# Crystals that contain lithium: band gap and maximum atomic spin moment

Calculations with PBEsol in ABINIT give the band gap and maximum atomic spin moment of the 6 crystals that contain lithium shown in the table. The column for mean atomic mass reflects the formula alone, not the calculations.

```
crystal	structure	mean atomic mass (u)	band gap (eV)	max. spin moment of an atom (μB)
LiVF3	R-3	22.98	2.0	2.186
LiVF4	I4_1/a	22.31	1.0	1.829
LiCrO2	R-3m	22.73	0.8	2.682
NaLiFe2F6	Amm2	25.56	0.0	3.611
Li4Mn3NiO8	R-3m	23.70	0.0	2.098
Cs2LiMnF6	Fm-3m	44.17	0.0	3.586
```

The mean atomic mass of LiVF3 (22.98 u) is close to that of LiCrO2 (22.73 u), while the band gap is 2.0 eV and 0.8 eV respectively. The band gap broadly runs against the mean atomic mass: crystals whose mean atomic mass is higher mostly have a smaller band gap. LiVF3 departs from this: its mean atomic mass is higher than that of LiVF4 (22.98 u against 22.31 u), yet its band gap is larger (2.0 eV against 1.0 eV).

Band gaps calculated with PBEsol are usually smaller than measured ones.